Calculated band gaps of crystals of three elements

Using VASP at the r2SCANh level, we calculated the band gaps of 11 crystals of three elements. The table summarizes the results. The crystal structures were relaxed beforehand with rev-vdW-DF2. Unlike the other columns, the mean atomic mass comes directly from the formula, not from the calculations.

| crystal | mean atomic mass (u) | band gap (eV) |
|---|---|---|
| B2PN (P-6m2) | 17 | 0.00 |
| Al2PN (P-6m2) | 25 | 1.40 |
| PbTiO3 (P4mm) | 61 | 2.82 |
| PbZrO3 (P4mm) | 69 | 3.26 |
| MnBiS3 (C2/m) | 72 | 0.85 |
| SnPbO3 (P4mm) | 75 | 2.50 |
| GeSb2Se4 (R3m) | 90 | 0.46 |
| CrSiTe3 (R-3) | 93 | 1.04 |
| CrGeTe3 (R-3) | 101 | 0.79 |
| CrSnTe3 (R-3) | 111 | 0.46 |
| PbIBr (P3m1) | 138 | 3.29 |

No consistent trend connects the band gap with the mean atomic mass here. For the 4 crystals that contain lead, the band gap averages 2.97 eV, compared with 0.71 eV for the rest.